Below are the ionisation energy, minimum direct gap, electron affinity and in-plane Young's modulus for 9 single layers that contain bromine. All values were calculated with PBEsol using VASP.

| crystal | ionisation energy (eV) | minimum direct gap (eV) | electron affinity (eV) | in-plane Young's modulus (N/m) |
|---|---|---|---|---|
| LiBr | 7.330 | 5.452 | 1.98 | 9.8 |
| ZnBr2 | 6.947 | 3.669 | 3.48 | 34.5 |
| CaZnBr4 | 7.316 | 3.395 | 3.93 | 26.5 |
| NbS2Br2 | 5.549 | 1.591 | 3.98 | 47.4 |
| GeIBr | 5.903 | 2.694 | 4.03 | 25.0 |
| ZnHgBr4 | 6.729 | 2.076 | 4.76 | 20.2 |
| Pb2BrN | 5.744 | 1.026 | 4.78 | 41.6 |
| LiBrO4 | 8.300 | 3.596 | 4.94 | 19.7 |
| SbBrO | 6.622 | 2.777 | 4.95 | 97.6 |

At the top of the range of in-plane Young's modulus is SbBrO with 97.6 N/m. At the bottom is LiBr with 9.8 N/m. On the whole, the ionisation energy is lower where the in-plane Young's modulus is higher. Compare ZnBr2 with GeIBr. The in-plane Young's modulus of ZnBr2 is higher (34.5 N/m against 25.0 N/m), while its ionisation energy is higher (6.947 eV against 5.903 eV). Compare CaZnBr4 and ZnHgBr4 as well. The in-plane Young's modulus of CaZnBr4 (26.5 N/m) is higher than that of ZnHgBr4 (20.2 N/m), while the ionisation energy of CaZnBr4 is higher, with 7.316 eV against 6.729 eV.